For 10 crystals that contain scandium, the elastic constant C12, transverse speed of sound, elastic constant C44 and effective hole mass below were computed with PBE using VASP.

```json
[
  {"crystal": "ScAl2GaN4", "structure": "P4mm", "C12 (GPa)": 31.19, "transverse speed of sound (km/s)": 5.7, "C44 (GPa)": 205.2, "hole mass (mₑ)": 0.32},
  {"crystal": "ScSnSe2I", "structure": "I-4m2", "C12 (GPa)": 33.85, "transverse speed of sound (km/s)": 1.6, "C44 (GPa)": 7.6, "hole mass (mₑ)": 0.32},
  {"crystal": "ScAlGaN3", "structure": "I4mm", "C12 (GPa)": 37.59, "transverse speed of sound (km/s)": 5.3, "C44 (GPa)": 187.5, "hole mass (mₑ)": 0.33},
  {"crystal": "YSc2InN4", "structure": "P4mm", "C12 (GPa)": 65.58, "transverse speed of sound (km/s)": 4.4, "C44 (GPa)": 122.7, "hole mass (mₑ)": 0.39},
  {"crystal": "ScAlO3", "structure": "cubic perovskite", "C12 (GPa)": 111.15, "transverse speed of sound (km/s)": 5.6, "C44 (GPa)": 126.0, "hole mass (mₑ)": 0.65},
  {"crystal": "Sc3GaN4", "structure": "R-3m", "C12 (GPa)": 119.92, "transverse speed of sound (km/s)": 4.8, "C44 (GPa)": 95.2, "hole mass (mₑ)": 0.67},
  {"crystal": "ScAlInN3", "structure": "P-3m1", "C12 (GPa)": 124.51, "transverse speed of sound (km/s)": 4.6, "C44 (GPa)": 116.0, "hole mass (mₑ)": 0.67},
  {"crystal": "ScAl2InN4", "structure": "R-3m", "C12 (GPa)": 125.06, "transverse speed of sound (km/s)": 5.0, "C44 (GPa)": 122.0, "hole mass (mₑ)": 0.69},
  {"crystal": "LaScAl2O6", "structure": "P-3m1", "C12 (GPa)": 116.11, "transverse speed of sound (km/s)": 3.8, "C44 (GPa)": 115.7, "hole mass (mₑ)": 1.75},
  {"crystal": "ScGa2InO6", "structure": "P-3m1", "C12 (GPa)": 134.22, "transverse speed of sound (km/s)": 3.7, "C44 (GPa)": 93.9, "hole mass (mₑ)": 2.21}
]
```

The elastic constant C12 mostly rises with the effective hole mass: a larger effective hole mass tends to come with a higher elastic constant C12. Compare LaScAl2O6 and ScAlInN3: the effective hole mass is 1.75 mₑ against 0.67 mₑ, so larger for LaScAl2O6, but the elastic constant C12 of LaScAl2O6, 116.11 GPa, is lower than the 124.51 GPa of ScAlInN3. For the 3 crystals that contain oxygen, the effective hole mass averages 1.54 mₑ. For the others it averages 0.48 mₑ.